Band gap, effective hole mass and effective electron mass of crystals of two elements

Calculations with PBE in Elk gave the band gap, effective hole mass and effective electron mass of the 15 crystals of two elements listed here. The crystal structures had been relaxed beforehand with r2SCAN. The mean atomic mass listed for each crystal followed from its formula and was not computed.

\begin{tabular}{lrrrrr}
\hline
crystal & structure & band gap (eV) & mean atomic mass (u) & hole mass (mₑ) & electron mass (mₑ) \\
\hline
RbI & rock salt & 3.8 & 106 & 1.2 & 0.34 \\
CdSe & zinc blende & 0.6 & 96 & 0.2 & 0.06 \\
Cs2O & R-3m & 1.0 & 94 & 2.4 & 0.36 \\
KI & rock salt & 3.9 & 83 & 1.1 & 0.34 \\
NaI & rock salt & 3.7 & 75 & 0.8 & 0.27 \\
AgCl & rock salt & 0.9 & 72 & 0.7 & 0.27 \\
SnC & zinc blende & 0.7 & 65 & 0.2 & 0.07 \\
KBr & rock salt & 4.4 & 60 & 1.4 & 0.38 \\
MgSe & rock salt & 1.8 & 52 & 0.4 & 0.29 \\
ZnO & wurtzite & 0.8 & 41 & 0.4 & 0.15 \\
MgS & rock salt & 2.8 & 28 & 0.5 & 0.34 \\
MgO & rock salt & 4.9 & 20 & 0.9 & 0.35 \\
SiC & zinc blende & 1.4 & 20 & 0.5 & 0.29 \\
SiC & wurtzite & 2.3 & 20 & 0.7 & 0.36 \\
Li2O & antifluorite & 5.1 & 10 & 1.4 & 0.51 \\
\hline
\end{tabular}

Where a single element was replaced by the one below it in its group, the effective hole mass increased each time (NaI 0.8 mₑ, KI 1.1 mₑ, RbI 1.2 mₑ). The table showed a tendency for crystals of larger effective hole mass to have a larger effective electron mass. The tendency did not hold for RbI and SiC (wurtzite). With a larger effective hole mass (1.2 mₑ against 0.7 mₑ), RbI nevertheless had the smaller effective electron mass of the two (0.34 mₑ against 0.36 mₑ). NaI and MgS likewise did not follow the tendency: with 0.8 mₑ against 0.5 mₑ, NaI had the larger effective hole mass, while its effective electron mass was smaller, at 0.27 mₑ against 0.34 mₑ for MgS. Divided into the 4 crystals that contain oxygen and the remaining ones, the table gave mean values of effective hole mass of 1.3 mₑ and 0.7 mₑ.